### A table of c-axis Drude plasma energy, basal-plane product of resistivity and mean free path, density of states near the Fermi level and longitudinal speed of sound for crystals of space group R-3m

Consider the 6 crystals of space group R-3m in the table below, whose c-axis Drude plasma energy, basal-plane product of resistivity and mean free path, density of states near the Fermi level and longitudinal speed of sound have been obtained from PBE calculations run in VASP.

```
crystal,c-axis Drude plasma energy (eV),basal-plane product of resistivity and mean free path (×10⁻¹⁶ Ω m²),DOS within 0.2 eV of the Fermi level (states/eV per atom),longitudinal speed of sound (km/s)
NbAlC2,4.51,15.6,0.2,8.5
Al2AsP,5.15,13.3,0.3,6.4
ZrMoSi2,2.43,12.0,0.7,5.9
Al2PN,4.58,11.5,0.2,7.7
TiTaSi2,4.13,11.4,0.6,5.3
TaMoSi2,5.07,8.1,0.9,5.1
```

As a rule, though not without exceptions, a higher longitudinal speed of sound goes together with a lower density of states near the Fermi level in this table. A case that runs against it is ZrMoSi2, whose longitudinal speed of sound of 5.9 km/s exceeds the 5.3 km/s of TiTaSi2, while its density of states near the Fermi level of 0.7 states/eV per atom is higher than the value for TiTaSi2, 0.6 states/eV per atom.